Computed formation energy and transverse speed of sound for crystals that contain aluminium

All entries are calculated values: the formation energy and transverse speed of sound of 17 crystals that contain aluminium, computed with SCAN using VASP.

```
crystal             formation energy (eV/atom)  transverse speed of sound (km/s)
Al4As3P (P-43m)                        −0.6335                             3.666
Al2SbAs (P-4m2)                        −0.3666                             3.065
Al2GaAsP2 (I-4m2)                      −0.5938                             3.918
Al4Sb3As (I-42m)                       −0.2912                             2.913
Al2InAsP2 (I-4m2)                      −0.5512                             3.004
CaZrAl2O6 (P4/mmm)                     −3.3258                             5.651
Al3BiSbP (P3m1)                        −0.1994                             2.697
Al4SbAs3 (P-43m)                       −0.4713                             3.266
AlAs (wurtzite)                        −0.5943                             3.443
Al3SbAs2 (P3m1)                        −0.4299                             3.187
AlAs (zinc blende)                     −0.6026                             3.510
AlPd (CsCl type)                       −1.0451                             2.875
YAlO3 (R32)                            −3.4795                             4.181
Al2BAsP2 (I-4m2)                       −0.3404                             4.480
MgZrAl2O6 (P4/mmm)                     −3.0439                             5.151
SrZrAl2O6 (P4/mmm)                     −3.3318                             5.280
ZrAl2PbO6 (P4/mmm)                     −2.8652                             4.384
```

The highest transverse speed of sound in the table belongs to CaZrAl2O6 (5.651 km/s), the lowest transverse speed of sound to Al3BiSbP (2.697 km/s). Formation energy and transverse speed of sound are negatively correlated in this set: crystals whose formation energy is higher mostly have a lower transverse speed of sound. The trend does not hold for Al2BAsP2 and AlPd. Although the formation energy of Al2BAsP2, −0.3404 eV/atom, is higher than that of AlPd, −1.0451 eV/atom, the transverse speed of sound of Al2BAsP2 (4.480 km/s) is higher than that of AlPd (2.875 km/s). Descending the group gives MgZrAl2O6 5.151 km/s, CaZrAl2O6 5.651 km/s, SrZrAl2O6 5.280 km/s, so the transverse speed of sound does not vary monotonically with the position in the group. Separating the 4 crystals that contain zirconium from the others gives mean transverse speeds of sound of 5.117 km/s and 3.400 km/s, respectively.